Maximum shift of a host atom and outward shift of the neighbours in a set of germanium vacancies

For this part of the report we calculated the maximum shift of a host atom and outward shift of the neighbours of 9 germanium vacancies using MACE-MPA-0+D3(BJ) in MACE 0.3.16, and the results are collected in the table.

```
crystal    crystal structure                                      defect  max. shift of a host atom (Å)  mean outward shift of neighbours (Å)
Mg2SiGeO6                 R3                Ge vacancy, cell of 39 atoms                           0.29                                  0.14
Si2GeN4                   Pm  Ge vacancy (site 2 of 2), cell of 41 atoms                           0.24                                 -0.03
HfGeTe4               Cmc2_1                Ge vacancy, cell of 35 atoms                           0.20                                 -0.01
GeS                        –         Ge vacancy, sheet, cell of 31 atoms                           0.15                                  0.12
SiGe3O8                   P2  Ge vacancy (site 2 of 3), cell of 23 atoms                           0.15                                  0.05
ZrGeO4                I4_1/a                Ge vacancy, cell of 23 atoms                           0.12                                  0.12
SiGeO4                  Cmmm                Ge vacancy, cell of 23 atoms                           0.12                                  0.06
SiGe5N8                F-43m  Ge vacancy (4-fold site), cell of 27 atoms                           0.08                                  0.08
GeO2                P4_2/mnm                Ge vacancy, cell of 23 atoms                           0.08                                  0.05
```

In this table we could not see any clear relation between the maximum shift of a host atom and the outward shift of the neighbours.